Calculated density of states near the Fermi level and mean nearest-neighbour distance of crystals of space group Pmm2 that contain tin

The table below lists the density of states near the Fermi level and mean nearest-neighbour distance of 8 crystals of space group Pmm2 that contain tin, as I calculated them with rev-vdW-DF2 in CP2K 2026.2.

| crystal | DOS within 0.2 eV of the Fermi level (states/eV per atom) | mean nearest-neighbour distance (Å) |
|---|---|---|
| Ni5PdSn2 | 0.67 | 2.5842 |
| SiSnC2 | 0.34 | 1.8700 |
| Au6SnSb | 0.33 | 2.8857 |
| SnGeSiC | 0.31 | 2.1427 |
| Hg3SnTeS3 | 0.28 | 2.7935 |
| Ag6SnSb | 0.25 | 2.9691 |
| Cu6SnSb | 0.24 | 2.6216 |
| Cd2Sn2Te3Se | 0.21 | 3.0247 |

As a rule, the density of states near the Fermi level falls as the mean nearest-neighbour distance rises in this table, though not in every case. One deviation concerns Au6SnSb and Cu6SnSb: with 2.8857 Å against 2.6216 Å, Au6SnSb has the larger mean nearest-neighbour distance, yet its density of states near the Fermi level, 0.33 states/eV per atom, is higher than the 0.24 states/eV per atom of Cu6SnSb. For Cu6SnSb 0.24 states/eV per atom, Ag6SnSb 0.25 states/eV per atom, Au6SnSb 0.33 states/eV per atom, I find the density of states near the Fermi level rising with each step down the group.